Calculated change in volume per atom and distance to the site's neighbours for point defects in crystals that contain silver

The table lists change in volume per atom and distance to the site's neighbours for 16 point defects in crystals that contain silver, calculated with PET-OMat-S in UPET.

| crystal | crystal structure | defect | change in volume (%) | mean distance to neighbours (Å) |
|---|---|---|---|---|
| Ag5Pb2O6 | P-31m | 25% Al | -6.751 | 1.990 |
| InAgO2 | R-3m | 14.3% Mg | -2.477 | 2.148 |
| CdAg2SiS4 | Pmn2_1 | Cu-doped, cell of 32 atoms | -2.460 | 2.355 |
| Al6Ag | C2/m | Cu-doped, cell of 28 atoms | -1.574 | 2.814 |
| LiAg3 | P6_3/mmc | 25% Cu | -1.269 | 2.864 |
| ZnAg3 | P6_3/mmc | 16.7% Cu | -0.686 | 2.865 |
| AgGaS2 | I-42d | 25% Zn | -0.293 | 2.415 |
| La3AgSiS7 | P6_3 | 3.57% P | 0.083 | 2.158 |
| CaAgPO4 | Cmcm | Cd-doped, cell of 28 atoms | 0.216 | 2.408 |
| Al2CuAg | P2/m | 6.25% Ge, +2.4% biaxial strain in the (001) plane | 0.255 | 2.855 |
| ZnAg2 | I4/mmm | Au-doped, cell of 27 atoms | 0.937 | 2.855 |
| ZnAg2SiTe4 | I-4 | 12.5% Sb | 1.285 | 2.904 |
| AlAgTe2 | I-42d | Pb-doped, cell of 32 atoms | 2.825 | 3.127 |
| RbIn6Ag4 | P-6m2 | 25% Hg | 3.379 | 3.071 |
| CuAgS | Pnma | 12.5% Cd | 3.898 | 2.577 |
| Al6Co3AgRu2 | P-3m1 | 16.7% Cd | 5.800 | 2.950 |

Where the change in volume per atom is larger, the distance to the site's neighbours is larger in most cases. CuAgS with 12.5% Cd and ZnAg3 with 16.7% Cu run against this: CuAgS with 12.5% Cd has the larger change in volume per atom (3.898 % against -0.686 %), yet its distance to the site's neighbours is smaller, 2.577 Å against 2.865 Å. Of the entries, 3 contain oxygen. Their distance to the site's neighbours averages 2.182 Å, that of the others 2.755 Å.